Calculated formation energies for crystals of four elements

We calculated the formation energies of 11 crystals of four elements with r2SCAN+D3(BJ), using GPAW 26.7.0. The results are listed below. The mean atomic mass is not a calculated result. It follows directly from the formula.

| crystal | mean atomic mass (u) | formation energy (eV/atom) |
|---|---|---|
| ReMo3Se2S6 (P3m1) | 69 | −0.8331 |
| NaGaTeSe (P6_3mc) | 75 | −0.2097 |
| NbW3SeS7 (Cm) | 79 | −1.0333 |
| ZrHfTi2Se8 (P2/m) | 83 | −1.4177 |
| ZrHfTi2Se8 (P3m1) | 83 | −1.4186 |
| NbWSe2S2 (Pm) | 83 | −0.9744 |
| SbAsS2I2 (P2_1/m) | 86 | −0.4321 |
| MgSnTeSe (P-6m2) | 87 | −0.4695 |
| WSnSe2S2 (P3m1) | 87 | −0.3854 |
| ZrHf2Te2Se4 (C2/m) | 113 | −1.3745 |
| Hf4Te3Se3S2 (P3m1) | 116 | −1.4135 |

In this table the formation energy and the mean atomic mass show no clear relation. Averaged over the 4 crystals that contain hafnium, the formation energy is −1.4061 eV/atom. For the rest it is −0.6196 eV/atom. Similar formation energies do not guarantee similar mean atomic masses: ZrHfTi2Se8 (P3m1) has −1.4186 eV/atom and 83 u, Hf4Te3Se3S2 has −1.4135 eV/atom and 116 u.